# Computed outward shift of the neighbours, maximum shift of a host atom and maximum gap near the Fermi level across point defects in crystals that contain sulfur

For 14 point defects in crystals that contain sulfur, we calculated the outward shift of the neighbours, maximum shift of a host atom and maximum gap near the Fermi level with PBE as implemented in VASP.

\begin{tabular}{lrrrrr}
\hline
crystal & crystal structure & defect & mean outward shift of neighbours (Å) & max. shift of a host atom (Å) & max. gap near the Fermi level (eV) \\
\hline
Mg2SeS & R-3m & Mg vacancy, cell of 27 atoms & 0.08 & 0.13 & 2.163 \\
Cd3SeS2 & P3m1 & S-on-Se antisite, cell of 24 atoms & -0.08 & 0.10 & 0.737 \\
Si2TeS3 & C2 & S-on-Te antisite, cell of 36 atoms & -0.15 & 0.23 & 2.266 \\
Zn5CdS6 & P3m1 & S vacancy (site 3 of 6), cell of 35 atoms & -0.11 & 0.80 & 1.423 \\
K2SnAs2S6 & P-3 & As vacancy, cell of 32 atoms & -0.72 & 1.89 & 0.714 \\
CdHgSeS & Pmm2 & Se vacancy, cell of 31 atoms & -0.12 & 0.79 & 0.832 \\
MgHgS2 & R3m & S vacancy (next to 3 Hg and 1 Mg), cell of 27 atoms & -0.32 & 0.63 & 1.344 \\
Zn4TeSeS2 & R3m & Se vacancy, cell of 31 atoms & -0.09 & 1.07 & 0.525 \\
Pb2SeS & R-3m & Pb vacancy, cell of 27 atoms & 0.14 & 0.21 & 0.775 \\
NaS2 & I-42d & S vacancy (2-fold site), cell of 23 atoms & -0.93 & 1.53 & 1.426 \\
Sb4Te3S3 & – & Sb-on-S antisite (6-fold site), sheet, cell of 20 atoms & 0.08 & 0.21 & 0.322 \\
ZnCdHgS3 & P3m1 & S vacancy (next to 3 Cd and 1 Hg), +2\% biaxial strain in the (0001) plane, cell of 23 atoms & -0.22 & 1.53 & 1.066 \\
Mg2Hg3Te4S & Cm & Mg vacancy (next to 4 Te), cell of 29 atoms & -0.25 & 0.36 & 0.334 \\
AlAgS2 & I-42d & Ag-on-Al antisite, cell of 32 atoms & 0.19 & 0.20 & 1.689 \\
\hline
\end{tabular}

Crystals with a larger maximum shift of a host atom tend to have a smaller outward shift of the neighbours. The Se vacancy in Zn4TeSeS2 and the Mg vacancy in Mg2Hg3Te4S run against this tendency. The Se vacancy in Zn4TeSeS2 has the larger maximum shift of a host atom of the two (1.07 Å against 0.36 Å), yet its outward shift of the neighbours is larger (-0.09 Å against -0.25 Å). Of all crystals listed, the As vacancy in K2SnAs2S6 has the largest maximum shift of a host atom (1.89 Å), while the S-on-Se antisite in Cd3SeS2 has the smallest maximum shift of a host atom (0.10 Å).